### Crystals of two elements: minimum direct gaps

Here we collect the minimum direct gaps of 6 crystals of two elements. The values come from calculations with TPSS, run in VASP. The geometries come from an earlier relaxation with PBEsol. The mean atomic mass comes from the chemical formula, not from the calculations.

\begin{tabular}{lrrr}
\hline
crystal & structure & minimum direct gap (eV) & mean atomic mass (u) \\
\hline
ZrSe2 & Pca2\_1 & 0.83 & 83.1 \\
TaN & I4\_1md & 0.91 & 97.5 \\
SnF2 & P2\_12\_12\_1 & 3.88 & 52.2 \\
ZrO2 & Pca2\_1 & 4.16 & 41.1 \\
ZrO2 & P4\_2/nmc & 4.34 & 41.1 \\
ZnCl2 & Pna2\_1 & 4.47 & 45.4 \\
\hline
\end{tabular}

The mean atomic mass and the minimum direct gap tend to move in opposite directions. A higher mean atomic mass usually goes with a smaller minimum direct gap. ZnCl2 and ZrO2 (Pca2_1) go against this trend. ZnCl2 has the higher mean atomic mass of the two, 45.4 u against 41.1 u. Yet its minimum direct gap is larger: 4.47 eV against 4.16 eV. The minimum direct gap is largest for ZnCl2, at 4.47 eV. It is smallest for ZrSe2, at 0.83 eV.